We calculated transverse speed of sound, minimum direct gap and mean nearest-neighbour distance for 7 crystals that contain chlorine with PBE+D3, running CP2K 2026.2. The values follow.

```json
[
  {"crystal": "LiCl", "structure": "rock salt", "transverse speed of sound (km/s)": 3.41, "minimum direct gap (eV)": 6.4, "mean nearest-neighbour distance (Å)": 2.55},
  {"crystal": "NaCl", "structure": "rock salt", "transverse speed of sound (km/s)": 2.69, "minimum direct gap (eV)": 5.0, "mean nearest-neighbour distance (Å)": 2.84},
  {"crystal": "KCl", "structure": "rock salt", "transverse speed of sound (km/s)": 2.19, "minimum direct gap (eV)": 5.0, "mean nearest-neighbour distance (Å)": 3.19},
  {"crystal": "RbCl", "structure": "rock salt", "transverse speed of sound (km/s)": 1.66, "minimum direct gap (eV)": 4.7, "mean nearest-neighbour distance (Å)": 3.37},
  {"crystal": "Cd3Bi2S2Cl8", "structure": "C2/m", "transverse speed of sound (km/s)": 1.57, "minimum direct gap (eV)": 2.7, "mean nearest-neighbour distance (Å)": 2.63},
  {"crystal": "CsRbCl2", "structure": "R-3m", "transverse speed of sound (km/s)": 1.49, "minimum direct gap (eV)": 4.7, "mean nearest-neighbour distance (Å)": 3.44},
  {"crystal": "AgCl", "structure": "rock salt", "transverse speed of sound (km/s)": 1.24, "minimum direct gap (eV)": 2.9, "mean nearest-neighbour distance (Å)": 2.77}
]
```

At the ends of the transverse speed of sound range stand AgCl, with 1.24 km/s, and LiCl, with 3.41 km/s. A larger minimum direct gap tends to go with a higher transverse speed of sound, though not without exceptions. The tendency fails for CsRbCl2 and Cd3Bi2S2Cl8: minimum direct gap 4.7 eV against 2.7 eV, transverse speed of sound 1.49 km/s against 1.57 km/s. The crystal with the larger minimum direct gap, CsRbCl2, has the lower transverse speed of sound.